**Electron mean free path at 300 K, basal-plane phonon-limited resistivity at 300 K and c-axis Drude plasma energy across crystals of space group I4mm**

Ran 9 crystals of space group I4mm in the unnamed code with r2SCAN. The table lists the resulting electron mean free path at 300 K, basal-plane phonon-limited resistivity at 300 K and c-axis Drude plasma energy.

```
crystal,electron mean free path at 300 K (nm),basal-plane phonon-limited resistivity at 300 K (μΩ cm),c-axis Drude plasma energy (eV)
TaWMo,26,4,6.2
SrMg2AlIn,9,18,5.0
SrIrGe3,8,33,4.7
LaGa3Pt,6,25,4.2
ScIrSi3,6,36,3.9
BaIn2AuGe,10,17,2.7
BaAuSi2Ge,10,15,2.2
BaCuGe3,14,11,2.1
BaAl2AuGe,10,19,2.0
```

Largest value of c-axis Drude plasma energy is for TaWMo (6.2 eV). Smallest is for BaAl2AuGe (2.0 eV). No clear link between c-axis Drude plasma energy and electron mean free path at 300 K in this table. Of these crystals, 4 contain barium. Their c-axis Drude plasma energies average 2.2 eV, against 4.8 eV for the others.